Computed densities of states near the Fermi level, crystals that contain antimony

This table gives calculated densities of states near the Fermi level of 14 crystals that contain antimony. The calculations were done with PBEsol in GPAW. The geometries come from a prior relaxation with PBE. Mean atomic masses are taken from the formulas, not from the calculations.

```
crystal            mean atomic mass (u)  DOS within 0.2 eV of the Fermi level (states/eV per atom)
GaInSbAs (P3m1)                      95                                                       0.12
Ga2SbAsP2 (Imm2)                     66                                                       0.16
LiAgSnSb2 (P-4m2)                    95                                                       0.17
In4SbN3 (P3m1)                       78                                                       0.21
LiAu2Sb2 (I4/mmm)                   129                                                       0.29
Cu2Sb (P4/nmm)                       83                                                       0.31
Al2InSb2N (I-4m2)                    71                                                       0.37
NiSb2 (Pnnm)                        101                                                       0.43
InSbTe2Se (Imm2)                    114                                                       0.47
InBSbAs (Pmm2)                       81                                                       0.49
AuSn2SbS5 (P3m1)                     80                                                       0.51
WBiSb (Pmn2_1)                      172                                                       0.53
KLaPt2Sb2 (Pmm2)                    135                                                       0.56
Ca2SbPSe6 (Fm-3m)                    71                                                       0.68
```

Compared crystal by crystal, density of states near the Fermi level and mean atomic mass follow no recognizable pattern. The highest density of states near the Fermi level belongs to Ca2SbPSe6 with 0.68 states/eV per atom, the lowest density of states near the Fermi level to GaInSbAs with 0.12 states/eV per atom.